Calculated formation energy and volume per atom of crystals that contain tantalum

The table below lists the calculated formation energy and volume per atom of 15 crystals that contain tantalum. All values were obtained with r2SCAN in the unnamed code.

\begin{tabular}{lrr}
\hline
crystal & formation energy (eV/atom) & volume per atom (Å³) \\
\hline
TaWN2 (Imm2) & -0.7660 & 10.461 \\
TaNb3N4 (Pmm2) & -1.3363 & 10.840 \\
TaIr5 (C2/m) & -0.3851 & 14.685 \\
Ta2NbBiO10 (Pm) & -2.4021 & 14.417 \\
TaNb2 (cubic Laves) & 0.1053 & 18.499 \\
Ta2NbP3 (P-3m1) & -0.5626 & 16.132 \\
TaNb6N7 (R-3) & -1.1187 & 10.768 \\
Ta2NbP3 (P-62c) & -0.4726 & 17.919 \\
Ta5NbN6 (Cm) & -1.3534 & 11.382 \\
TaVGe (I4/mmm) & -0.1478 & 16.144 \\
Ta4GaTe4Se4 (F-43m) & -0.6866 & 25.323 \\
Hf2TaNbSi4 (Pmmm) & -0.3479 & 16.488 \\
TaWGe (P4/nmm) & -0.0387 & 16.358 \\
Ta3Pd2 (I4/mmm) & -0.3073 & 16.693 \\
ScTa3O9 (Pnma) & -3.2044 & 11.151 \\
\hline
\end{tabular}

There is a broad tendency for the formation energy to be higher in crystals whose volume per atom is larger. The trend does not hold for Ta4GaTe4Se4 and TaVGe. Although the volume per atom of Ta4GaTe4Se4, 25.323 Å³, is larger than that of TaVGe, 16.144 Å³, its formation energy is lower, at -0.6866 eV/atom against -0.1478 eV/atom.